Computed data for point defects in crystals that contain yttrium: defect formation energy and maximum shift of a host atom

The table lists the calculated defect formation energy and maximum shift of a host atom of 12 point defects in crystals that contain yttrium, obtained with MACE-MPA-0+D3(BJ) in MACE.

```
crystal	crystal structure	defect	defect formation energy (eV)	max. shift of a host atom (Å)
Y2GaInN4	R-3m	Y interstitial, cell of 33 atoms	0.338	4.63
LiYS2	R-3m	Y interstitial, cell of 29 atoms	-0.812	3.47
Y2SiGeO7	Cm	Y vacancy, cell of 32 atoms	14.493	0.80
YScNb2O8	P2	Nb vacancy (4-fold site), cell of 23 atoms	16.334	0.67
YTaSi2O8	I-4m2	Si vacancy (site 1 of 2), cell of 35 atoms	11.689	0.59
YN	P6_3/mmc	Y vacancy, cell of 47 atoms	3.844	0.32
LaYO3	P3m1	O vacancy (3-fold site), cell of 29 atoms	5.944	0.31
YInO3	R32	Y vacancy, cell of 29 atoms	12.965	0.30
YScSi2O7	C2	O vacancy (site 2 of 4), cell of 32 atoms	6.508	0.20
Y2O3	R-3c	O vacancy, cell of 29 atoms	6.853	0.14
YAl2GaN4	P3m1	N vacancy (next to 1 Al), cell of 31 atoms	3.331	0.09
YSc2N3	Pmmm	Y-on-Sc antisite (site 2 of 3), cell of 24 atoms	0.869	0.07
```

Across the table, the maximum shift of a host atom gives no clear indication of the defect formation energy. The mean defect formation energy is 10.684 eV for the 7 crystals that contain oxygen and 1.514 eV for the others.

Energies are reported for neutral defects, taking the pure elements as the source and sink of atoms.